This table holds maximum atomic spin moment and maximum gap near the Fermi level of 9 point defects in crystals that contain oxygen. None of it is measured. I calculated everything with PBEsol in CP2K. Structural relaxation was done separately, with HSE06.

| crystal | crystal structure | defect | max. spin moment of an atom (μB) | max. gap near the Fermi level (eV) |
|---|---|---|---|---|
| TiO2 | I4_1/amd | Bi-doped, cell of 30 atoms | 0.25 | 1.179 |
| HfNb3O6 | R-3 | As-doped, cell of 40 atoms | 0.33 | 0.724 |
| Li2O | antifluorite | Hg-doped, cell of 48 atoms | 0.37 | 2.210 |
| HfO2 | P2_1/c | Br-doped, cell of 24 atoms | 0.46 | 3.004 |
| TaGaO4 | P2/c | P-doped, cell of 24 atoms | 0.48 | 1.243 |
| Nb2O5 | C2/c | Zr-doped, cell of 28 atoms | 0.64 | 2.453 |
| Al2O3 | Pbcn | Ge-doped, cell of 40 atoms | 0.76 | 3.119 |
| Sr2Hf3O8 | C2/m | P-doped, cell of 26 atoms | 0.83 | 2.135 |
| LaVO4 | P2_1/c | W-doped, cell of 24 atoms | 0.88 | 3.142 |

The maximum atomic spin moment ranges from 0.25 μB for Bi-doped TiO2 to 0.88 μB for W-doped LaVO4. The maximum atomic spin moment and the maximum gap near the Fermi level tend to rise together in this table. One exception: P-doped Sr2Hf3O8 has a larger maximum atomic spin moment than Br-doped HfO2, 0.83 μB against 0.46 μB, but its maximum gap near the Fermi level is smaller, 2.135 eV against 3.004 eV.